Table of volume per atom and static permittivity for crystals that contain magnesium

Below are 13 crystals that contain magnesium with their volume per atom and static permittivity. Each value was calculated in the unnamed plane-wave code with r2SCAN.

```
crystal             volume per atom (Å³)  static relative permittivity
MgF2 (rutile)                       10.8                          5.11
MgZnO2 (R3m)                        11.8                          7.12
MgTe (zinc blende)                  33.8                          7.27
MgZnS2 (R3m)                        21.1                          7.47
CaMgC2O6 (R-3)                      10.6                          7.47
MgZn2O3 (P3m1)                      11.8                          7.78
MgZnSe2 (R3m)                       24.5                          8.13
MgAl2O4 (R3m)                        9.4                          8.29
Mg2Al3GaO8 (Cm)                      9.6                          8.77
MgAlGaO4 (Cm)                        9.8                          9.06
Mg2AlGa3O8 (Cm)                     10.0                          9.55
MgO (rock salt)                      9.3                          9.74
MgGa2O4 (R3m)                       10.2                         10.04
```

As a rule of thumb, a larger volume per atom comes with a lower static permittivity in this table. Some crystals do not follow it. Compare MgZnSe2 and MgF2. MgZnSe2 has the larger volume per atom, 24.5 Å³ against 10.8 Å³. But its static permittivity is higher, 8.13 against 5.11. The volume per atom is largest for MgTe and smallest for MgO. The values are 33.8 Å³ and 9.3 Å³.

Not all of these crystals may be possible to make. Calculations of this kind do not show this. Some exist only on paper.